## Crystals of three elements: elastic constant C12 and volume per atom

Here we look at 16 crystals of three elements. The table shows their elastic constant C12 and volume per atom. We calculated these values with PET-OMat-S, using UPET.

| crystal | structure | C12 (GPa) | volume per atom (Å³) |
|---|---|---|---|
| CsNaAu2 | P4/mmm | 10.6 | 31.1 |
| In2TlP3 | I-4m2 | 22.3 | 27.1 |
| SnPb2S3 | P-3m1 | 30.7 | 26.3 |
| Zn3Te2S | P3m1 | 32.6 | 26.4 |
| YGaN2 | P4/mmm | 43.2 | 12.8 |
| Cu3AsSe4 | P-43m | 56.3 | 22.1 |
| LaPd2Si3 | P6/mmm | 96.9 | 17.5 |
| SiSnC2 | I-42d | 103.1 | 13.1 |
| Hf2PN | R-3m | 110.9 | 14.7 |
| Al4CuRh5 | P4/mmm | 136.6 | 13.4 |
| ZnNi2Ge | Heusler | 138.3 | 12.3 |
| Ta3V8W | R3m | 158.9 | 14.9 |
| ZnAl3Co12 | P4/mmm | 162.9 | 11.4 |
| ZrW2N3 | P-3m1 | 198.2 | 10.9 |
| Ta6CN2 | P-31m | 202.2 | 13.6 |
| NiWMo | P3m1 | 350.2 | 14.6 |

The volume per atom is largest for CsNaAu2. Its value is 31.1 Å³. The volume per atom is smallest for ZrW2N3. Its value is 10.9 Å³. There is a tendency in the table. Crystals with a higher elastic constant C12 generally show a smaller volume per atom. It holds for most crystals, but not necessarily for all. Here is one exception. The elastic constant C12 of Ta3V8W is 158.9 GPa, and that of YGaN2 is 43.2 GPa. So Ta3V8W has the higher elastic constant C12. But the volume per atom of Ta3V8W is larger: 14.9 Å³, compared with 12.8 Å³ for YGaN2. The same kind of exception appears with NiWMo and ZnNi2Ge. With 350.2 GPa, NiWMo has the higher elastic constant C12 of the two, since ZnNi2Ge has 138.3 GPa. Its volume per atom, however, is larger. It is 14.6 Å³ for NiWMo and 12.3 Å³ for ZnNi2Ge. Let us compare averages. The 4 crystals that contain nitrogen have a mean volume per atom of 13.0 Å³. The rest have a mean volume per atom of 19.2 Å³.